The 12 crystals with the rutile structure in this table are compared by density and lattice parameter c. The calculations used SCAN and were run in VASP. The mean atomic mass follows from the formula of each crystal and therefore does not depend on the calculations.

| crystal | density (g/cm³) | c (Å) | mean atomic mass (u) |
|---|---|---|---|
| SrBr2 | 3.512 | 4.649 | 82.48 |
| CaBr2 | 3.318 | 4.353 | 66.63 |
| MoS2 | 4.817 | 3.243 | 53.36 |
| PbO2 | 9.267 | 3.411 | 79.73 |
| V2N | 6.083 | 2.860 | 38.63 |
| NbO2 | 5.745 | 2.908 | 41.63 |
| MoSe2 | 6.607 | 3.364 | 84.63 |
| SnS2 | 4.327 | 3.778 | 60.94 |
| CaCl2 | 2.185 | 4.149 | 36.99 |
| SnBr2 | 4.261 | 4.397 | 92.84 |
| MgCl2 | 2.448 | 3.703 | 31.74 |
| SnSe2 | 5.505 | 3.981 | 92.22 |

As a rule, a larger lattice parameter c goes with a lower density, though not in every case. SrBr2 and CaCl2 run against this tendency. Although the lattice parameter c of SrBr2 is larger, 4.649 Å as against 4.149 Å, its density (3.512 g/cm³) is higher than that of CaCl2 (2.185 g/cm³).